Density of states near the Fermi level, formation energy and lattice parameter a of crystals of space group Pm-3

For 6 crystals of space group Pm-3 the calculated density of states near the Fermi level, formation energy and lattice parameter a are given below. The calculations used PBE and were run in Quantum ESPRESSO.

```
crystal	DOS within 0.2 eV of the Fermi level (states/eV per atom)	formation energy (eV/atom)	a (Å)
GaMo6P	0.44	-0.188	4.911
GaMo6Bi	0.54	0.186	5.085
Ta6AlSb	1.17	-0.096	5.255
GaMo6As	0.47	-0.112	4.955
V6AlSb	1.51	-0.165	4.876
GaMo6Sb	0.51	-0.025	5.039
```

Crystals with a larger lattice parameter a tend to have a higher formation energy as well, though not in every case. For GaMo6P and V6AlSb the order is different: GaMo6P has the larger lattice parameter a (4.911 Å versus 4.876 Å), while its formation energy (−0.188 eV/atom) is lower than that of V6AlSb (−0.165 eV/atom). For GaMo6P 4.911 Å, GaMo6As 4.955 Å, GaMo6Sb 5.039 Å, GaMo6Bi 5.085 Å, only one element changes, moving down a group, and the lattice parameter a rises throughout.